This brief covers 8 crystals that contain carbon. The band gaps in the table come from my G0W0@PBE calculations in VASP. All calculations start from structures relaxed with PBE. Mean atomic masses come from the chemical formulas and are not part of the computed results.

```
crystal     structure  mean atomic mass (u)  band gap (eV)
SiCO4             I-4                    17            9.8
Si2CO6           C222                    18            8.8
BaCO3             R3m                    39            6.6
NaLiC2           Imm2                    13            5.7
GeC7            P-43m                    20            3.5
Si2GeSn3C6         Cm                    46            1.5
ZrSiC2         P6_3mc                    36            1.1
Si2PbC3          P3m1                    50            1.1
```

For the 3 entries that contain oxygen, the mean band gap comes to 8.4 eV. For the others it is 2.6 eV. The mean atomic mass and the band gap tend to move in opposite directions in this table. Compare Si2CO6 with NaLiC2: Si2CO6 has the higher mean atomic mass (18 u versus 13 u), but a band gap (8.8 eV) that is larger than that of NaLiC2 (5.7 eV).